Crystals of space group I4/mmm: minimum direct gaps

The table below gives the minimum direct gaps of 9 crystals of space group I4/mmm, calculated with r2SCAN+D3(BJ) in GPAW. The geometries used here are not relaxed with the same method as the properties. They come from an earlier relaxation with PBEsol. The column for mean atomic mass follows from each formula alone and is independent of the calculations.

| crystal | mean atomic mass (u) | minimum direct gap (eV) |
|---|---|---|
| BaSe2 | 98.42 | 1.40 |
| K2CdCl2F2 | 42.79 | 5.26 |
| BaO2 | 56.44 | 2.62 |
| Sr2SnO4 | 51.14 | 3.97 |
| Na3BrCl2 | 36.63 | 5.51 |
| Li5Br4F | 37.33 | 4.49 |
| Na5Br4F | 45.36 | 4.10 |
| BaS2 | 67.15 | 1.56 |
| Ag5Br4F | 87.80 | 1.57 |

There is a general tendency for the mean atomic mass to be lower where the minimum direct gap is larger, although the pattern is not strict. An exception is K2CdCl2F2 compared with Li5Br4F: although the minimum direct gap of K2CdCl2F2 is larger (5.26 eV against 4.49 eV), its mean atomic mass is higher (42.79 u against 37.33 u). Along the series BaO2 2.62 eV, BaS2 1.56 eV, BaSe2 1.40 eV, in which a single element is replaced by the one below it in the same group, the minimum direct gap falls at every step. At 5.51 eV, the minimum direct gap of Na3BrCl2 exceeds that of every other entry, and at 1.40 eV, the minimum direct gap of BaSe2 is below all the rest.